### Table of band gap, electron affinity and ionisation energy for sheets that contain tellurium

This report covers 13 sheets that contain tellurium. Their band gap, electron affinity and ionisation energy were obtained from LDA calculations carried out with GPAW 26.7.0. Before these calculations, the structures had already been relaxed with r2SCAN.

| crystal | band gap (eV) | electron affinity (eV) | ionisation energy (eV) |
|---|---|---|---|
| ScTeCl | 1.948 | 5.1 | 7.03 |
| Mo2TeS3 | 1.377 | 4.3 | 5.68 |
| Ga3TeSe2 | 1.527 | 4.1 | 5.68 |
| Mo2TeSe2S | 1.344 | 4.1 | 5.48 |
| BiSbTe2S | 0.683 | 4.8 | 5.45 |
| Bi2Sb2Te4SeS | 0.603 | 4.8 | 5.40 |
| Pt3Te2Se2S2 | 0.706 | 4.6 | 5.34 |
| MoTeSe | 1.114 | 4.2 | 5.30 |
| GaTe | 1.438 | 3.8 | 5.28 |
| BiAs5Te7Se2 | 0.425 | 4.8 | 5.26 |
| Pt3Te4S2 | 0.400 | 4.5 | 4.94 |
| VReTe4 | 0.600 | 4.3 | 4.94 |
| W2Te3S | 1.063 | 3.9 | 4.94 |

Crystals with a larger band gap tend to have a higher ionisation energy as well, though this is not a strict rule. An example that breaks the trend is GaTe, which has a larger band gap than BiSbTe2S (1.438 eV and 0.683 eV) but an ionisation energy that is lower (5.28 eV and 5.45 eV). Another exception appears when W2Te3S is compared with Bi2Sb2Te4SeS. Although W2Te3S has the larger band gap of the two (1.063 eV versus 0.603 eV), its ionisation energy of 4.94 eV is lower than the value of 5.40 eV found for Bi2Sb2Te4SeS.